### Effective hole mass and minimum direct gap of crystals that contain phosphorus

This table presents the effective hole mass and minimum direct gap of 14 crystals that contain phosphorus. The values were computed with r2SCAN using VASP. All calculations start from geometries that had been relaxed with PBE.

\begin{tabular}{lrrr}
\hline
crystal & structure & hole mass (mₑ) & minimum direct gap (eV) \\
\hline
Li3PO4 & Pmn2\_1 & 3.326 & 6.734 \\
Al8AsP7 & R3m & 0.427 & 2.610 \\
Al5SbAs3P3 & Cm & 0.420 & 1.308 \\
Al8As3P5 & Pm & 0.381 & 2.067 \\
Al3AsP2 & Imm2 & 0.329 & 1.942 \\
Al5InAs3P3 & Cm & 0.294 & 1.654 \\
Al4As3P & R3m & 0.288 & 2.458 \\
B4P3N & Pmm2 & 0.286 & 0.906 \\
Al5As4P & Imm2 & 0.282 & 1.800 \\
AlGaInP3 & Imm2 & 0.255 & 1.776 \\
AlGa4P5 & R3m & 0.245 & 2.087 \\
AlGaSbP & Pmm2 & 0.189 & 0.655 \\
Al2Ga5As5P2 & R3m & 0.185 & 1.094 \\
In8As3P5 & Pm & 0.109 & 0.473 \\
\hline
\end{tabular}

The effective hole mass is largest for Li3PO4, with 3.326 mₑ, and smallest for In8As3P5, with 0.109 mₑ. As a rule, those crystals whose effective hole mass is larger also have a minimum direct gap that is larger. An exception is Al5SbAs3P3 compared with AlGa4P5. Its effective hole mass is larger: 0.420 mₑ versus 0.245 mₑ. Its minimum direct gap is smaller: 1.308 eV versus 2.087 eV. Averaged over the 11 crystals that contain aluminium, the effective hole mass is 0.300 mₑ. For the remaining crystals the average is 1.240 mₑ.